### Films with (001) faces, calculated mean nearest-neighbour distance and surface energy

Calculations with MACE-MPA-0 in MACE 0.3.16 were carried out for 18 films with (001) faces. The table lists the resulting mean nearest-neighbour distance and surface energy.

| crystal | crystal structure | film | mean nearest-neighbour distance (Å) | surface energy (J/m²) |
|---|---|---|---|---|
| ScAlO3(001) | Pnma | 7.4 Å | 1.92 | 1.591 |
| Sr(001) | fcc | 15.0 Å | 4.25 | 0.281 |
| AgCl(001) | rock salt | 5.5 Å | 2.77 | 0.135 |
| SnSe(001) | rock salt | 6.0 Å | 2.72 | 0.071 |
| HfTiO4(001) | P2/c | 10.1 Å | 1.96 | 1.063 |
| Co(001) | fcc | 15.7 Å | 2.45 | 2.613 |
| ScTaO4(001) | P2/c | 10.3 Å | 1.94 | 1.242 |
| VO2(001) | P4_2/mnm | 5.7 Å | 1.81 | 1.131 |
| SrIn2Pt(001) | Cmcm | 8.0 Å | 2.85 | 0.724 |
| VW2Si6(001) | Immm | 19.0 Å | 2.54 | 2.550 |
| Fe(001) | bcc | 15.6 Å | 2.48 | 2.496 |
| PtIrSi2(001) | P2_1/m | 12.2 Å | 2.42 | 1.655 |
| AlCo(001) | P2_13 | 4.5 Å | 2.31 | 1.900 |
| W(001) | bcc | 14.3 Å | 2.72 | 4.061 |
| Mg4ZnO5(001) | Immm | 22.4 Å | 2.09 | 1.966 |
| Ir(001) | fcc | 13.4 Å | 2.68 | 2.851 |
| RhSn(001) | P2_13 | 5.1 Å | 2.66 | 0.896 |
| SiO2(001) | P4_12_12 | 8.9 Å | 1.60 | 1.901 |

No clear relation between the surface energy and the mean nearest-neighbour distance was found in this table. The upper end of the mean nearest-neighbour distance range was 4.25 Å, for Sr(001). The lower end was 1.60 Å, for SiO2(001).